For 10 crystals that contain aluminium, band gap, heat capacity at 300 K, shear modulus and density of states near the Fermi level were calculated with PBEsol using VASP. The results are given below.

| crystal | structure | band gap (eV) | isobaric heat capacity at 300 K (J/(K·mol of atoms)) | shear modulus (GPa) | DOS within 0.2 eV of the Fermi level (states/eV per atom) |
|---|---|---|---|---|---|
| Al2PN | P-4m2 | 0.0 | 19.03 | 59 | 0.10 |
| LiAl2Pt | Heusler | 0.0 | 22.07 | 69 | 0.24 |
| Al3Ag | I4/mmm | 0.0 | 24.71 | 26 | 0.33 |
| Al3Ag | Cu3Au type | 0.0 | 24.82 | 23 | 0.34 |
| Al3Cu | Cmmm | 0.0 | 23.98 | 44 | 0.35 |
| ScAlCu2 | Heusler | 0.0 | 23.93 | 53 | 0.39 |
| HfAl3 | Cu3Au type | 0.0 | 23.16 | 69 | 0.44 |
| Al3W2 | I4/mmm | 0.0 | 22.92 | 65 | 0.49 |
| LuAl2 | cubic Laves | 0.0 | 23.57 | 67 | 0.61 |
| TiAlRu2 | Heusler | 0.0 | 23.32 | 101 | 0.88 |

Heat capacity at 300 K and shear modulus tend to move in opposite directions here. Crystals with a higher heat capacity at 300 K mostly show a lower shear modulus. The tendency does not hold for TiAlRu2 compared with Al2PN. With heat capacity at 300 K values of 23.32 J/(K·mol of atoms) and 19.03 J/(K·mol of atoms), their shear moduli are 101 GPa and 59 GPa, so the shear modulus of TiAlRu2 is higher. The highest shear modulus in the table belongs to TiAlRu2 (101 GPa), the lowest to Al3Ag (Cu3Au type) (23 GPa). HfAl3 and TiAlRu2 are nearly matched in heat capacity at 300 K, at 23.16 J/(K·mol of atoms) and 23.32 J/(K·mol of atoms). Their shear modulus values, 69 GPa and 101 GPa, are not.